The values in this table come from r2SCAN calculations in VASP 6.6.1 and cover the density of states near the Fermi level and substitution energy of 13 aluminium-doped crystals that contain tungsten.

```
crystal,crystal structure,defect,DOS within 0.4 eV of the Fermi level (states/eV per atom),substitution energy (eV)
WN,WC type,"Al-doped, cell of 36 atoms",0.470,-2.079
WSiGe,Cm,"Al-doped, cell of 45 atoms",0.166,-0.884
WGe2,I4/mmm,"Al-doped, cell of 27 atoms",0.241,-0.824
W4Si5Ge3,Amm2,"Al-doped, cell of 24 atoms",0.191,-0.799
WMoSi2Ge2,Cmmm,"Al-doped, cell of 36 atoms",0.166,-0.731
GaW3,Pm-3n,"Al-doped, cell of 32 atoms",0.361,-0.558
TaW2C,R-3m,"Al-doped, cell of 28 atoms",0.452,-0.509
W,bcc,"Al-doped, cell of 32 atoms",0.380,-0.074
WSiC2,P6_3mc,"Al-doped, cell of 32 atoms",0.360,-0.061
WMoSi4C6,P3m1,"Al-doped, cell of 48 atoms",0.274,0.324
W2Mo3Si3,Ibam,"Al-doped, cell of 32 atoms",0.540,0.435
WMoSi2C4,P3m1,"Al-doped, cell of 32 atoms",0.383,0.545
WB3,R-3m,"Al-doped, cell of 32 atoms",0.107,3.762
```

The substitution energy does not follow the density of states near the Fermi level in any clear way here.

Each defect is neutral, and its energy is given for exchange of atoms with the pure elements.